We calculated the formation energies of 9 crystals of three elements with SCAN+rVV10 in VASP 6.6.1 and give the results in the table. The column for mean atomic mass is taken from the formula alone.

```
crystal      structure  formation energy (eV/atom)  mean atomic mass (u)
Hg2SeS           P-4m2                       −0.18                128.05
GaIn3As4         P-43m                       −0.30                 89.23
Hf5NbC3           P31m                       −0.71                113.49
TiNiSi           P-62m                       −0.85                 44.88
ScRhS     half-Heusler                       −1.17                 59.98
HfZnN2            P3m1                       −1.26                 67.97
ZrTiS6              Pm                       −1.34                 41.43
Ag2MoO4         spinel                       −1.35                 53.67
NaYO2             R-3m                       −3.17                 35.97
```

The formation energy is highest for Hg2SeS (−0.18 eV/atom) and lowest for NaYO2 (−3.17 eV/atom). As a tendency, the crystals with the higher mean atomic masses are also those with the higher formation energies, with some exceptions. HfZnN2 and TiNiSi go the other way. Although the mean atomic mass of HfZnN2 is higher (67.97 u versus 44.88 u), its formation energy of −1.26 eV/atom is lower than the −0.85 eV/atom found for TiNiSi.